Defect formation energy and maximum shift of a host atom of point defects in crystals that contain nitrogen

For 11 point defects in crystals that contain nitrogen, the defect formation energy and maximum shift of a host atom were calculated with PBEsol using the unnamed code. The results are given in the table.

```
crystal	crystal structure	defect	defect formation energy (eV)	max. shift of a host atom (Å)
Hf4InN3	P6_3/mmc	In-on-Hf antisite (6-fold site), cell of 48 atoms	5.528	0.04
ZrHfTi4N6	C2/m	Ti vacancy (site 1 of 2), cell of 23 atoms	3.839	0.09
Zr3InN2	P6_3/mmc	N vacancy, cell of 35 atoms	3.771	0.08
Si5GeN8	Pm	N vacancy (site 3 of 8), cell of 27 atoms	3.384	0.14
Zr2CN	R-3m	N vacancy, cell of 27 atoms	3.085	0.07
LaIn2N3	P-3m1	In-on-La antisite, cell of 24 atoms	3.018	0.08
Al2Ga4As5N	Pm	As vacancy (site 2 of 5), cell of 23 atoms	2.655	0.57
Hf3Nb2CN4	R-3m	Nb vacancy, cell of 39 atoms	2.642	0.11
Al5GaAs3N3	P3m1	Al-on-As antisite (next to 1 Al and 3 Ga), cell of 48 atoms	1.296	0.22
TiTa2Nb2N5	I4/mmm	Ta vacancy, cell of 49 atoms	-0.066	0.14
Sc5GaN6	P-3m1	F interstitial, cell of 49 atoms	-0.953	2.15
```

Crystals with a higher defect formation energy tend to have a smaller maximum shift of a host atom, although not without exception. Compared with the N vacancy in Zr2CN, the Ti vacancy in ZrHfTi4N6 has a higher defect formation energy (3.839 eV against 3.085 eV) and nevertheless a larger maximum shift of a host atom (0.09 Å against 0.07 Å). The largest maximum shift of a host atom in the table is found for the F interstitial in Sc5GaN6, with 2.15 Å. The smallest maximum shift of a host atom is that of the In-on-Hf antisite in Hf4InN3, with 0.04 Å.

Defect energies are for the neutral charge state and for exchange of atoms with the elements in their pure form.